In this section we look at 18 crystals of space group I-4, whose mean nearest-neighbour distance and density were calculated with PET-OMAD-S+D3(BJ) in UPET and are given in the table below. The column for the mean atomic mass requires no calculation, as it is given by the formula of each crystal.

```
crystal     mean atomic mass (u)  mean nearest-neighbour distance (Å)  density (g/cm³)
Si5GeC4                    26.11                                 1.94            3.690
AlAgSi2N4                  30.88                                 1.83            4.957
Al4GaP5                    33.25                                 2.34            2.777
TaVAl2O8                   34.49                                 1.79            6.182
SiGe5N8                    35.95                                 1.80            5.513
ScTaVAlO8                  35.99                                 1.86            6.155
Sc2TaVO8                   37.48                                 1.86            6.031
CaMgAlAgS4                 40.93                                 2.35            3.017
ZnGa2S4                    47.58                                 2.28            4.039
BaCaHfTiO6                 49.98                                 2.09            6.683
Cu2ZnSnS4                  54.93                                 2.28            4.853
BiPS4                      61.37                                 2.18            4.690
ZnGa2Se4                   74.39                                 2.41            5.501
Cu2ZnSnSe4                 78.38                                 2.39            5.954
HgAl2Se4                   81.49                                 2.42            5.621
GaAg2BTe4                 100.83                                 2.42            6.480
ZnGa2Te4                  102.18                                 2.61            6.057
Cd4HgTe5                  128.82                                 2.78            6.474
```

In most cases, a crystal with a larger mean nearest-neighbour distance also has a higher mean atomic mass, though this should be read as a tendency rather than a strict rule. Si5GeC4 is one case that doesn't fit. Its mean nearest-neighbour distance of 1.94 Å is larger than the 1.80 Å of SiGe5N8. Its mean atomic mass of 26.11 u is lower than the 35.95 u of SiGe5N8. Consider ZnGa2S4 2.28 Å, ZnGa2Se4 2.41 Å, ZnGa2Te4 2.61 Å. Here one element moves down its group of the periodic table, and the mean nearest-neighbour distance grows steadily from one member to the next.